Below are the defect formation energy, density of states near the Fermi level, outward shift of the neighbours and maximum shift of a host atom for 11 point defects in crystals that contain silicon. All values are my own calculations, done with r2SCAN in VASP.

| crystal | crystal structure | defect | defect formation energy (eV) | DOS within 0.4 eV of the Fermi level (states/eV per atom) | mean outward shift of neighbours (Å) | max. shift of a host atom (Å) |
|---|---|---|---|---|---|---|
| NiSi | Pmmn | Si-on-Ni antisite, cell of 32 atoms | 4.43 | 0.343 | 0.016 | 0.15 |
| Si6GeC5 | Pmm2 | Ge-on-C antisite (site 3 of 3), cell of 48 atoms | 3.26 | 0.071 | 0.283 | 0.29 |
| Si4GeC3 | Pmm2 | Ge vacancy, cell of 31 atoms | -0.17 | 0.063 | -0.219 | 0.38 |
| SnGeSiC | P6_3mc | Sn-on-Si antisite, cell of 32 atoms | 1.50 | 0.068 | 0.198 | 0.20 |
| WMoSiC | P3m1 | Si vacancy, cell of 35 atoms | 1.35 | 0.465 | 0.000 | 0.12 |
| HfTiNb2Si4 | R3m | Hf vacancy, cell of 31 atoms | 3.48 | 0.531 | -0.138 | 0.15 |
| FePdSi4 | R-3m | Pd vacancy, cell of 23 atoms | 2.86 | 0.358 | -0.040 | 0.18 |
| Ni3PtSi4 | R3 | Si-on-Pt antisite, cell of 32 atoms | 3.02 | 0.326 | 0.022 | 0.34 |
| Ta2NbSi6 | C222 | Nb vacancy, cell of 35 atoms | 4.04 | 0.284 | -0.087 | 0.16 |
| NbW2Si5Ge | Cm | Ge-on-W antisite (next to 2 Ge and 8 Si), cell of 27 atoms | 4.79 | 0.230 | 0.099 | 0.17 |
| Ti3IrSi4 | Pm | Si vacancy (site 2 of 4), cell of 31 atoms | 1.15 | 0.529 | -0.005 | 0.16 |

Of all entries, the Ge vacancy in Si4GeC3 comes out with the largest maximum shift of a host atom (0.38 Å). The smallest maximum shift of a host atom is that of the Si vacancy in WMoSiC, at 0.12 Å. Sorting by density of states near the Fermi level roughly reverses the order by maximum shift of a host atom, since higher densities of states near the Fermi level tend to come with smaller maximum shifts of a host atom. An exception is the Pd vacancy in FePdSi4: its density of states near the Fermi level is higher than that of the Nb vacancy in Ta2NbSi6 (0.358 states/eV per atom against 0.284 states/eV per atom), yet its maximum shift of a host atom is larger (0.18 Å against 0.16 Å). The Si-on-Pt antisite in Ni3PtSi4 and the Sn-on-Si antisite in SnGeSiC also go against the trend: the Si-on-Pt antisite in Ni3PtSi4 has the higher density of states near the Fermi level (0.326 states/eV per atom against 0.068 states/eV per atom), yet its maximum shift of a host atom is larger, 0.34 Å against 0.20 Å for the Sn-on-Si antisite in SnGeSiC. Taking only the 4 crystals that contain germanium, I get a mean maximum shift of a host atom of 0.26 Å, against 0.18 Å for all other entries. Defect energies are for neutral defects, with atoms exchanged with the pure elements.